Here you will find 16 crystals of space group R3 that contain sulfur together with their volume per atom and effective electron mass. Every value comes from a PBE calculation run in VASP.

```
crystal,volume per atom (Å³),electron mass (mₑ)
NaLiNbPS6,24.474,1.3
GaIn2BiS6,23.084,0.8
Li2WSnS6,22.314,0.3
NbAlCd2S6,21.734,0.3
NaLiNb2S6,20.975,0.6
ZrAg2WS6,20.865,0.5
Mg2NbAlS6,20.402,0.8
AlGaIn2S6,20.362,0.1
Sc2AlGaS6,19.921,1.2
TiAg2WS6,19.871,0.6
LuAlGa2S6,19.820,0.4
Sc3AlGa4S12,19.790,0.3
LuAl2GaS6,19.451,0.3
AlGa2InS6,19.449,0.1
ScAl2GaS6,18.827,0.8
NaH6SO6F,8.553,0.7
```

If you compare effective electron mass with volume per atom row by row, no consistent trend shows up. The largest volume per atom in this set belongs to NaLiNbPS6 (24.474 Å³). The smallest belongs to NaH6SO6F (8.553 Å³).